In the table that follows, each of 11 crystals that contain titanium is listed with its formation energy and mean nearest-neighbour distance, as calculated in GPAW with PBEsol.

| crystal | structure | formation energy (eV/atom) | mean nearest-neighbour distance (Å) |
|---|---|---|---|
| Y4Hf2TiSnO14 | C2/m | -3.3245 | 2.0722 |
| HfTiV2O8 | Pm | -2.7014 | 1.8309 |
| TiNb7N8 | P2/m | -1.2972 | 2.1531 |
| TiP | rock salt | -1.1787 | 2.4690 |
| TiTa2AlC2 | P6_3/mmc | -0.7307 | 2.2642 |
| Ti6SiGe2 | P-62m | -0.7128 | 2.5787 |
| TiSn3Te4S4 | R3m | -0.4274 | 2.6108 |
| TiTaAlMo | F-43m | -0.2115 | 2.7505 |
| TiAl2 | P-3m1 | -0.1518 | 2.8152 |
| Ti2W | Cmmm | 0.0307 | 2.7090 |
| TiTaNb2 | P4mm | 0.0350 | 2.8103 |

As a rule, though not without exceptions, a larger mean nearest-neighbour distance goes together with a higher formation energy in this table. A case that runs against it is Y4Hf2TiSnO14, whose mean nearest-neighbour distance of 2.0722 Å exceeds the 1.8309 Å of HfTiV2O8, while its formation energy of -3.3245 eV/atom is lower than the value for HfTiV2O8, -2.7014 eV/atom. The mean nearest-neighbour distance is largest for TiAl2, at 2.8152 Å, and smallest for HfTiV2O8, at 1.8309 Å.